Calculated values of minimum direct gaps for crystals of space group Amm2 that contain oxygen

This table collects calculated values of minimum direct gaps for 9 crystals of space group Amm2 that contain oxygen. The calculations used PBE0 as implemented in VASP 6.6.1. Before these calculations, the structures were relaxed with PBEsol. The mean atomic mass in the table comes from the chemical formula, not from the calculations.

| crystal | minimum direct gap (eV) | mean atomic mass (u) |
|---|---|---|
| CaTiO3 | 5.17 | 27.2 |
| NbO2F | 4.28 | 36.0 |
| KNbO3 | 4.94 | 36.0 |
| SrTiO3 | 4.48 | 36.7 |
| BaSrTi2O6 | 4.20 | 41.7 |
| Sr2NbSbO6 | 4.68 | 48.6 |
| NbSn2SbO6 | 2.67 | 54.8 |
| Ba2TiPbO6 | 3.22 | 62.6 |
| TiSnPb2O6 | 4.13 | 67.7 |

The mean atomic mass mostly falls as the minimum direct gap rises. Sr2NbSbO6 and NbO2F form an exception. The minimum direct gap of Sr2NbSbO6 (4.68 eV) is larger than that of NbO2F (4.28 eV). Even so, the mean atomic mass of Sr2NbSbO6 (48.6 u) is higher than that of NbO2F (36.0 u).